A table of Young's modulus, density and bulk modulus for crystals that contain selenium

We calculated the Young's modulus, density and bulk modulus for 6 crystals that contain selenium and collected the results in the table below. The method was PBE+D3(BJ), and the program was GPAW.

```
crystal  structure  Young's modulus (GPa)  density (g/cm³)  bulk modulus (GPa)
Ni2TeSe       P4mm                  80.03            7.492                55.9
ReSeS        P-6m2                  74.64            9.282                39.8
ZrSe2         Pa-3                  73.13            5.830                88.5
ZrSeS         P2/m                  66.66            4.864                38.5
Ga2TeSe      P-6m2                  44.41            5.264                29.4
GaInSeS      P-6m2                  42.93            4.848                30.7
```

As a rule, a higher Young's modulus went along with a higher density in this table. The rule was a tendency, and it had exceptions. Not all crystals followed this. Compared with ReSeS, Ni2TeSe had a higher Young's modulus, 80.03 GPa against 74.64 GPa, and still a lower density, 7.492 g/cm³ against 9.282 g/cm³.